In the following table I have gathered the transverse speed of sound, density and formation energy of 9 crystals that contain gallium, which were obtained from PET-OMat-S calculations carried out in UPET.

```
crystal         structure  transverse speed of sound (km/s)  density (g/cm³)  formation energy (eV/atom)
Al2GaCd3As3Se3         Cm                              2.30              4.8                       -0.50
ZnGa2SnN4           I-42m                              3.70              6.2                       -0.25
AlGaIn2Sb4             Cm                              2.08              5.1                       -0.11
Al5GaN6              P31m                              5.74              3.7                       -1.31
Sc3Ga2N5             C2/m                              4.71              5.2                       -1.15
Ga4SbAs3            P-43m                              2.62              5.1                       -0.26
Y3Sc4GaN8              Pm                              4.23              5.2                       -1.59
MnGaPtOs              R3m                              2.20             14.7                       -0.19
Sc3AlGaN5              Cm                              4.77              4.7                       -1.38
```

There is a tendency in the table for a higher formation energy to go together with a lower transverse speed of sound, even if not every crystal fits it. Not all crystals fit this pattern, as the case of ZnGa2SnN4 and Al2GaCd3As3Se3 shows: the formation energy of ZnGa2SnN4 is higher (-0.25 eV/atom against -0.50 eV/atom), while its transverse speed of sound is higher (3.70 km/s against 2.30 km/s).

The 5 crystals that contain nitrogen have a mean transverse speed of sound of 4.63 km/s, compared with 2.30 km/s for the rest. The two ends of the range of transverse speed of sound are Al5GaN6, with the highest transverse speed of sound of 5.74 km/s, and AlGaIn2Sb4, with the lowest transverse speed of sound of 2.08 km/s.